We consider 10 crystals of space group P-3m1 that contain carbon. Their density and volume per atom were computed in VASP 6.6.1 at the PBE level and are listed below.

```
crystal      density (g/cm³)  volume per atom (Å³)
Zr4Mo2CN                7.44                 16.27
Hf2MoCN2               11.94                 11.43
TiV2C3                  5.50                  9.35
Nb4Cr2C3                7.38                 12.80
Nb2CN                   8.03                 10.95
Zr3Mo3Si2C4             6.88                 13.40
Ta2WC3                 14.67                 10.98
Cs2PtC2                 5.34                 30.15
TiTa2C3                11.31                 10.91
TiNb2C3                 6.84                 10.92
```

Knowing the volume per atom of a crystal in this table does not tell us much about its density. In what follows, density is the mean atomic mass over the volume per atom. The units are u and Å³. The conversion factor to g/cm³ is 1.6605. In the series TiV2C3 9.35 Å³, TiNb2C3 10.92 Å³, TiTa2C3 10.91 Å³, one element is replaced by the next one down its group. The volume per atom neither rises nor falls all the way. Of all entries, Cs2PtC2 has the largest volume per atom (30.15 Å³). At the other end stands TiV2C3, with 9.35 Å³.